# Table of mean nearest-neighbour distance and maximum atomic spin moment for crystals that contain chromium

The table lists the mean nearest-neighbour distance and maximum atomic spin moment of 6 crystals that contain chromium, calculated with PW91 in VASP. Unlike the other columns, the mean atomic mass is fixed by the formula alone.

```
crystal    structure  mean atomic mass (u)  mean nearest-neighbour distance (Å)  max. spin moment of an atom (μB)
CrRh3     Cu3Au type                    90                               2.6784                             1.815
NaCrSe2         R-3m                    58                               2.6742                             3.033
CrSi2       fluorite                    36                               2.4548                             2.327
MnCr2O4       spinel                    32                               2.0224                             4.334
VMnCr4O8       F-43m                    32                               1.9886                             4.206
VCr2O4        spinel                    31                               1.9859                             3.077
```

The maximum atomic spin moment is largest for MnCr2O4, at 4.334 μB, and smallest for CrRh3, at 1.815 μB. As a rule, the maximum atomic spin moment is smaller for the crystals whose mean atomic mass is higher. MnCr2O4 departs from the tendency relative to VCr2O4: a higher mean atomic mass (32 u against 31 u) with a larger maximum atomic spin moment (4.334 μB against 3.077 μB). For the 3 crystals that contain oxygen, the mean maximum atomic spin moment is 3.872 μB, compared with 2.392 μB for the others.